Calculated values of volume per atom and density across crystals of space group P4/nmm that contain oxygen

We compute the volume per atom and density of 12 crystals of space group P4/nmm that contain oxygen with PET-OMAD-S, using UPET, and collect the results in the table below. We derive the mean atomic mass from each formula, independently of the calculations.

| crystal | volume per atom (Å³) | density (g/cm³) | mean atomic mass (u) |
|---|---|---|---|
| NbPO5 | 12.11 | 3.99 | 29 |
| HfSiO | 12.76 | 9.66 | 74 |
| BaSrScNbO6 | 13.49 | 5.65 | 46 |
| CuSnO2 | 15.85 | 5.61 | 54 |
| LaCuSO | 16.32 | 6.37 | 63 |
| LaOF | 16.62 | 5.79 | 58 |
| LaCuSeO | 17.54 | 7.04 | 74 |
| LaAgSO | 18.35 | 6.67 | 74 |
| CuBiTeO | 19.06 | 9.06 | 104 |
| LaCuTeO | 19.61 | 7.33 | 87 |
| AgBiTeO | 20.61 | 9.28 | 115 |
| LaIO | 29.23 | 5.34 | 94 |

The volume per atom and the mean atomic mass follow a common trend: where the volume per atom is larger, the mean atomic mass is usually higher too. Compared with HfSiO, LaOF has a larger volume per atom (16.62 Å³ against 12.76 Å³), yet a lower mean atomic mass (58 u against 74 u), contrary to the trend. The series LaCuSO 16.32 Å³, LaCuSeO 17.54 Å³, LaCuTeO 19.61 Å³ differs in one element only, taken down a group, and shows a volume per atom that rises throughout. Whether all of these crystals can be prepared remains open from such calculations, since some exist only on paper.